The values in this table are calculated electron affinity and band gap for 10 films that contain oxygen, obtained with LAK as implemented in VASP. The crystal structures were relaxed beforehand with PBE.

| crystal | crystal structure | film | electron affinity (eV) | band gap (eV) |
|---|---|---|---|---|
| SrO(001) | rock salt | 15.6 Å | 1.105 | 2.75 |
| Y2Si2SeO6(110) | – | 11 Å, Se at the surface | 2.454 | 4.37 |
| LuScO3(001) | C2/m | 5.9 Å | 2.347 | 4.04 |
| SiGeO4(010) | Cmmm | 15.5 Å | 5.313 | 2.76 |
| Ta2O5(010) | Pmmn | 19.7 Å | 4.328 | 1.59 |
| Lu2SO2(0001) | – | 12 Å, S at the surface | 4.816 | 2.91 |
| ZnSn2O5(001) | Cmcm | 15.6 Å | 5.617 | 1.18 |
| CaPbO2(100) | Pmma | 9.8 Å | 1.798 | 1.75 |
| Al2O3(10-11) | R-3c | 6.0 Å | 2.883 | 5.73 |
| NbVO5(100) | Pmn2_1 | 3.7 Å | 4.597 | 2.83 |

- Sorting the crystals by band gap reveals no clear pattern in the electron affinity.
- The band gap hardly differs between SrO(001) (2.75 eV) and SiGeO4(010) (2.76 eV), while the electron affinity does: 1.105 eV against 5.313 eV.
- Of all entries, Al2O3(10-11) has the largest band gap (5.73 eV) and ZnSn2O5(001) the smallest (1.18 eV).